For 19 point defects in crystals that contain nickel I have put together the density of states near the Fermi level and change in volume per atom below. None of these numbers are measured. They come from PBEsol calculations run in the unnamed plane-wave code.

| crystal | crystal structure | defect | DOS within 0.4 eV of the Fermi level (states/eV per atom) | change in volume (%) |
|---|---|---|---|---|
| Al3CoNi2 | P-3m1 | 25% Au | 0.548 | 6.26 |
| Co3Ni2Si10 | C2/m | Bi-doped, cell of 45 atoms | 0.228 | 2.93 |
| SrNi4O8 | R-3m | Pt-doped, cell of 26 atoms | 0.492 | 2.68 |
| TiCdNi | P-62m | 16.7% Au | 0.880 | 2.42 |
| FeCoNi | I4mm | Pt-doped, cell of 27 atoms | 1.091 | 2.07 |
| NiPtAs4 | P2_1/c | Sn-doped, cell of 24 atoms | 0.268 | 1.63 |
| Ni | fcc | Mg-doped, cell of 27 atoms | 1.467 | 1.51 |
| MnFeNi6 | Fm-3m | Pd-doped, cell of 32 atoms | 0.856 | 1.48 |
| Co3NiSi8 | Cmmm | 6.25% Ge | 0.268 | 0.96 |
| Co2NiMo2 | I4/mmm | Zn-doped, cell of 25 atoms | 1.143 | 0.78 |
| Hf2Ni2Si3 | Cmcm | As-doped, cell of 28 atoms | 0.429 | 0.68 |
| Al4CoNiPt2 | Amm2 | Rh-doped, +1.5% biaxial strain in the (001) plane, cell of 32 atoms | 0.477 | 0.50 |
| MnNi3 | Cu3Au type | Cu-doped, cell of 32 atoms | 1.126 | 0.38 |
| NiPt3SiGe3 | Pm | 16.7% Pd | 0.293 | -0.29 |
| Ni2Pt2Si3Ge | Pm | 25% Pd | 0.262 | -0.34 |
| Al8NiCuMo2 | P4/mmm | Si-doped, cell of 24 atoms | 0.199 | -0.86 |
| NiPdSi2 | Pmn2_1 | Co-doped, cell of 32 atoms | 0.285 | -1.50 |
| CaNi4O8 | R-3m | Co-doped, cell of 26 atoms | 0.606 | -1.57 |
| SrNiAgAs2 | I-4m2 | 25% P, +2% biaxial strain in the (001) plane | 0.360 | -2.23 |

Mg-doped Ni has the highest density of states near the Fermi level in the table, at 1.467 states/eV per atom. The lowest density of states near the Fermi level belongs to Si-doped Al8NiCuMo2, at 0.199 states/eV per atom. Knowing the change in volume per atom of a crystal here tells you little about its density of states near the Fermi level. Among the 6 crystals that contain silicon, the density of states near the Fermi level averages 0.294 states/eV per atom, while the other crystals average 0.732 states/eV per atom.